## Computed formation energy and mean nearest-neighbour distance of crystals that contain sulfur

The table lists the formation energy and mean nearest-neighbour distance of 7 crystals that contain sulfur. All values were calculated with SevenNet-l3i5 in SevenNet 0.13.0.

| crystal | formation energy (eV/atom) | mean nearest-neighbour distance (Å) |
|---|---|---|
| ZnSO4 (F-43m) | −1.350 | 1.547 |
| Mg3S2 (R32) | −0.683 | 2.656 |
| ZnCd2SeS2 (P3m1) | −0.646 | 2.514 |
| Sn2PbS3 (P-3m1) | −0.452 | 2.939 |
| CdHgS2 (P3m1) | −0.390 | 2.583 |
| KS3Br (R3m) | −0.293 | 2.530 |
| Cu3Se2S (P3m1) | −0.149 | 2.333 |

Cu3Se2S has the highest formation energy in the table, −0.149 eV/atom. ZnSO4 has the lowest formation energy, −1.350 eV/atom. In this table, the mean nearest-neighbour distance says little about the formation energy.